**Results for films that contain titanium: surface energy and mean nearest-neighbour distance**

SevenNet-0 calculations in SevenNet give the surface energy and mean nearest-neighbour distance shown below for 7 films that contain titanium.

| crystal | crystal structure | film | surface energy (J/m²) | mean nearest-neighbour distance (Å) |
|---|---|---|---|---|
| TiWN(11-20) | P3m1 | 6.0 Å | 2.371 | 2.01 |
| Sr2ZrTiO6(100) | I4/m | 11.2 Å | 0.915 | 2.07 |
| TiN(001) | rock salt | 14.7 Å | 1.431 | 2.10 |
| KLaTiO4(100) | P4/nmm | 7.6 Å | 0.704 | 2.11 |
| TiCu(001) | P4/nmm | 17.8 Å | 2.152 | 2.58 |
| TiNbSi2Ge2(100) | C2 | 6.4 Å | 1.275 | 2.62 |
| Ti3Al2Ga(100) | C2/m | 8.4 Å | 1.843 | 2.74 |

Here the surface energy and the mean nearest-neighbour distance are not clearly related. With 2.74 Å, Ti3Al2Ga(100) tops the table in mean nearest-neighbour distance. At the bottom is TiWN(11-20), with 2.01 Å.